Results for crystals that contain bromine: formation energy and band gap

The following 12 crystals that contain bromine are shown with formation energy and band gap. The calculations used PBE and were run in VASP. The mean atomic mass needs no calculation. The formula alone fixes it.

| crystal | structure | mean atomic mass (u) | formation energy (eV/atom) | band gap (eV) |
|---|---|---|---|---|
| Cu2BrCl | Cm | 60.61 | -0.36 | 0.5 |
| K2WBr6 | Fm-3m | 82.38 | -1.08 | 0.0 |
| La3CoBr3 | Pm-3m | 102.20 | -1.20 | 0.0 |
| CsPb2Br5 | I4/mcm | 118.35 | -1.26 | 3.1 |
| K6IBrO2 | P4/mmm | 47.34 | -1.33 | 0.9 |
| Na5Br4Cl | I4/mmm | 47.00 | -1.68 | 4.2 |
| SrMgBr4 | R-3m | 71.92 | -1.71 | 2.6 |
| CsLiBrCl | P4/nmm | 63.80 | -1.83 | 4.1 |
| Rb3BrCl2 | P-6m2 | 67.87 | -1.89 | 4.2 |
| Cs2Ca2Br3Cl3 | P-3m1 | 69.20 | -2.17 | 4.3 |
| Cs2Ba2Br3Cl3 | P-4m2 | 88.65 | -2.18 | 4.1 |
| Y4BrCl3O4 | I4mm | 50.49 | -3.07 | 4.9 |

In general, the higher the formation energy, the smaller the band gap. Compare Na5Br4Cl and CsLiBrCl. The formation energy is higher for Na5Br4Cl (-1.68 eV/atom) than for CsLiBrCl (-1.83 eV/atom). The band gap is larger for Na5Br4Cl (4.2 eV) than for CsLiBrCl (4.1 eV). Cu2BrCl has the highest formation energy in the table, -0.36 eV/atom. Y4BrCl3O4 has the lowest formation energy, -3.07 eV/atom. Band gaps from PBE are usually smaller than measured ones.